### Table of volume per atom, band gap and density for crystals that contain cadmium

The volume per atom, band gap and density shown for these 8 crystals that contain cadmium come from SCAN calculations run in VASP.

| crystal | structure | volume per atom (Å³) | band gap (eV) | density (g/cm³) |
|---|---|---|---|---|
| CdPt3 | Cu3Au type | 15.626 | 0.0 | 18.53 |
| CdAu3 | Cu3Au type | 17.625 | 0.0 | 16.57 |
| CdF2 | fluorite | 13.040 | 3.6 | 6.38 |
| Zn2Cd2Te3Se | R3m | 29.833 | 0.9 | 5.69 |
| Be2Cd2Te3Se | R3m | 26.837 | 1.2 | 5.45 |
| Cd2TeS | P3m1 | 29.809 | 0.4 | 5.35 |
| Cd5HgS6 | Pm | 25.282 | 1.1 | 5.23 |
| MgCd2Te3 | P3m1 | 34.401 | 1.4 | 5.08 |

Of the crystals listed, MgCd2Te3 has the largest volume per atom, at 34.401 Å³, and CdF2 the smallest, at 13.040 Å³. In most cases, a crystal with a higher density has a smaller volume per atom. Compared with Cd5HgS6, Zn2Cd2Te3Se has the higher density (5.69 g/cm³ against 5.23 g/cm³) and still the larger volume per atom (29.833 Å³ against 25.282 Å³). Density equals the mean atomic mass divided by the volume per atom. For Zn2Cd2Te3Se the mean atomic mass is 102 u, against 80 u for Cd5HgS6, which outweighs its larger volume per atom and makes Zn2Cd2Te3Se the denser crystal. Crystals that contain tellurium, 4 in number, average 30.220 Å³ in volume per atom. The remaining ones average 17.893 Å³.